The table lists 14 crystals of space group P4/mmm with their Poisson's ratio and elastic constant C13. We calculate all values with PET-OMat-S in UPET.

<table>
<tr><th>crystal</th><th>Poisson's ratio</th><th>C13 (GPa)</th></tr>
<tr><td>W2TeO9</td><td>0.22</td><td>-1.5</td></tr>
<tr><td>Sn4Te3Se</td><td>0.28</td><td>6.4</td></tr>
<tr><td>TiNbAl6</td><td>0.19</td><td>52.0</td></tr>
<tr><td>LuIn2Pt</td><td>0.35</td><td>58.6</td></tr>
<tr><td>FeNi5Pt2</td><td>0.21</td><td>87.5</td></tr>
<tr><td>MnAl</td><td>0.23</td><td>92.1</td></tr>
<tr><td>Mn3Fe13</td><td>0.27</td><td>113.7</td></tr>
<tr><td>TaNbC2</td><td>0.27</td><td>141.2</td></tr>
<tr><td>MnNi6Pd</td><td>0.30</td><td>144.2</td></tr>
<tr><td>TaVCo2</td><td>0.34</td><td>149.2</td></tr>
<tr><td>MnNi6Pt5</td><td>0.32</td><td>161.4</td></tr>
<tr><td>PdPt</td><td>0.40</td><td>181.8</td></tr>
<tr><td>TaNbRu6</td><td>0.30</td><td>204.1</td></tr>
<tr><td>Ti2TaRu4Mo</td><td>0.39</td><td>204.6</td></tr>
</table>

The elastic constant C13 of Ti2TaRu4Mo is 204.6 GPa. This is the highest value here. The lowest value belongs to W2TeO9, at -1.5 GPa. As a rule, a higher elastic constant C13 comes with a higher Poisson's ratio. The rule is a tendency, not a law. An exception is TaNbC2 against LuIn2Pt. Its elastic constant C13 is higher (141.2 GPa against 58.6 GPa), yet its Poisson's ratio is lower (0.27 against 0.35). FeNi5Pt2 and Sn4Te3Se give one more counterexample. Here FeNi5Pt2 has the higher elastic constant C13: 87.5 GPa versus 6.4 GPa. But the Poisson's ratio of FeNi5Pt2 is 0.21, and that value is lower than the 0.28 of Sn4Te3Se. Group the crystals. Those that contain tantalum (4 of them) average 174.8 GPa in elastic constant C13. The remaining ones average 89.6 GPa. TaNbRu6 and Ti2TaRu4Mo match closely in elastic constant C13, at 204.1 GPa and 204.6 GPa. In Poisson's ratio they differ clearly, with 0.30 and 0.39.